For 17 films that contain iron, the net spin moment per atom and density of states near the Fermi level given here were calculated with RPBE, using SIESTA 5.4.2. Relaxation of the crystal structures had been carried out beforehand with PBEsol.

```
crystal        crystal structure                     film  net moment per atom (μB)  DOS within 0.2 eV of the Fermi level (states/eV per atom)
Fe2Co(010)                  Fmmm                    9.9 Å                     2.326                                                        0.7
FeCo(010)                   Cmmm                   12.0 Å                     2.224                                                        0.9
Mn2FeSn(100)                Ama2                    6.3 Å                     2.177                                                        0.9
FeRh(110)              CsCl type                   10.5 Å                     2.127                                                        0.8
Mn2Fe2Co(100)               C2/m                   17.2 Å                     1.995                                                        1.2
Mn2Fe3(001)                 Fmmm                    9.9 Å                     1.748                                                        1.3
FeNi(101)                 P4/mmm                    6.1 Å                     1.718                                                        0.9
AlFe2Rh(110)                   –   8 Å, Rh at the surface                     1.467                                                        1.0
AlFe2Co(110)                   –   8 Å, Co at the surface                     1.456                                                        1.3
MnFePdSi(110)              F-43m                    4.1 Å                     1.442                                                        0.8
GaFeCo2(110)                   –   8 Å, Ga at the surface                     1.307                                                        0.5
AlFeCo2(110)                   –   8 Å, Al at the surface                     1.262                                                        0.6
FeNiPt2(110)                Pmmm                    8.6 Å                     1.113                                                        1.0
FeIrRu(0001)                   –  13 Å, Fe at the surface                     0.952                                                        1.2
AlFe(110)                      –   8 Å, Al at the surface                     0.727                                                        0.9
FeNiB2(010)                 Amm2                    4.3 Å                     0.424                                                        0.7
TiAlFe2(110)                   –   8 Å, Ti at the surface                     0.336                                                        1.1
```

Of all entries, the net spin moment per atom is largest for Fe2Co(010) and smallest for TiAlFe2(110), the values being 2.326 μB and 0.336 μB respectively. For this set of crystals, knowing the density of states near the Fermi level gives little indication of the net spin moment per atom.